For 19 crystals of space group Cm that contain silicon, the table reports the mean nearest-neighbour distance, formation energy and density. These are calculated values: VASP was used with PBE throughout. The column with the mean atomic mass is derived from the formula of each crystal rather than calculated.

```
crystal     mean atomic mass (u)  mean nearest-neighbour distance (Å)  formation energy (eV/atom)  density (g/cm³)
Si2Ge3C7                    29.8                               1.7305                       0.709             4.46
Si7Sn2C3                    39.2                               2.0487                       0.433             4.07
Si2GeSnC2                   45.3                               2.0321                       0.328             4.86
TaSi2Ge2C                   65.7                               2.1039                       0.307             6.25
Si5Sn3                      62.1                               2.4911                       0.219             4.01
Si4GeC                      32.8                               2.0975                       0.193             3.20
Si3Ge5Pb2                   86.2                               2.4938                       0.176             5.52
Al8SiGe2C3                  30.4                               2.1647                       0.118             3.11
Ti2SiGe3                    57.0                               2.4905                      -0.136             5.24
HfTiV2Si8                   46.1                               2.4974                      -0.397             5.37
Co2NiRuSi8                  41.9                               2.3282                      -0.401             5.15
CoNi2PtSi8                  49.7                               2.3403                      -0.411             5.92
FeCoNi2Si8                  38.1                               2.3100                      -0.412             4.85
HfSiN2O                     50.1                               1.7794                      -1.794             5.77
In2SiGeO7                   40.2                               1.7746                      -1.932             5.17
ZrHf2SiO8                   50.4                               1.8954                      -3.148             6.42
Sc2TiSiO7                   25.3                               1.7897                      -3.235             3.33
Sc2ZrSiO7                   29.2                               1.8410                      -3.270             3.60
Sc2HfSiO7                   37.1                               1.8346                      -3.305             4.62
```

In most cases, a crystal whose density is higher also has a mean atomic mass that is higher, although there are exceptions. Not every pair follows the trend. In2SiGeO7, whose density is higher than that of Si5Sn3 (5.17 g/cm³ versus 4.01 g/cm³), has a mean atomic mass of 40.2 u, which is lower than the 62.1 u found for Si5Sn3. In Si5Sn3 the volume per atom is 25.69 Å³, while in In2SiGeO7 it is 12.92 Å³. This larger volume is why Si5Sn3 is the less dense of the two, despite its heavier atoms. For the 3 crystals in the table that contain scandium, the density averages 3.85 g/cm³, while the remaining crystals average 4.96 g/cm³.